**Crystals of the CsCl type: Fermi velocity and volume per atom**

This entry lists 8 crystals of the CsCl type together with their Fermi velocity and volume per atom, which I obtained from r2SCAN+D3(BJ) calculations in GPAW. The mean atomic mass is not a result of the calculations. It follows directly from the formula.

```
crystal  mean atomic mass (u)  mean Fermi velocity (×10⁵ m/s)  volume per atom (Å³)
HgI                       164                           8.579                 30.37
SrHg                      144                           6.864                 30.81
PbS                       120                           4.250                 23.48
SrCd                      100                           6.392                 32.08
ZnAg                       87                          14.747                 15.20
MgAg                       66                          13.834                 17.56
SrMg                       56                           5.225                 36.20
MgCu                       44                          12.072                 14.81
```

Of all entries, ZnAg comes out with the highest Fermi velocity (14.747 ×10⁵ m/s), while PbS has the lowest (4.250 ×10⁵ m/s). Where the Fermi velocity is higher, the volume per atom tends to be smaller, with some exceptions.

Compare SrHg with PbS: the first has the higher Fermi velocity (6.864 ×10⁵ m/s against 4.250 ×10⁵ m/s) and still the larger volume per atom (30.81 Å³ against 23.48 Å³). Mean Fermi velocity: 6.160 ×10⁵ m/s over the 3 crystals that contain strontium, 10.696 ×10⁵ m/s over the rest.